## Crystals that contain antimony, with computed densities of states near the Fermi level

The table below lists the densities of states near the Fermi level of 9 crystals that contain antimony, as calculated with r2SCAN in VASP. All structures used here had been relaxed beforehand, with PBE. It should be kept in mind that the mean atomic mass depends only on the formula and is not a computed result.

```
crystal	structure	DOS within 0.2 eV of the Fermi level (states/eV per atom)	mean atomic mass (u)
LuZrSb	I4/mmm	0.867	129.32
LaPd2Sb2	P4/nmm	0.370	119.05
LaYRu4Sb4	C2/m	0.413	111.91
MgSnSb2	Ima2	0.440	96.63
GaMo6Sb	Pm-3	0.498	95.90
In2SbP	C222	0.402	95.59
GaInSbAs	P3m1	0.090	95.31
LaCuSbO	P4/nmm	0.302	85.05
ScSb	rock salt	0.145	83.36
```

Of the crystals listed, LuZrSb has the highest density of states near the Fermi level (0.867 states/eV per atom), while GaInSbAs has the lowest density of states near the Fermi level (0.090 states/eV per atom). As a rule, though not without exceptions, the mean atomic mass is higher for those crystals whose density of states near the Fermi level is higher. The trend does not hold for GaMo6Sb and LaPd2Sb2: although GaMo6Sb has the higher density of states near the Fermi level of the two (0.498 states/eV per atom against 0.370 states/eV per atom), its mean atomic mass of 95.90 u is lower than the 119.05 u of LaPd2Sb2.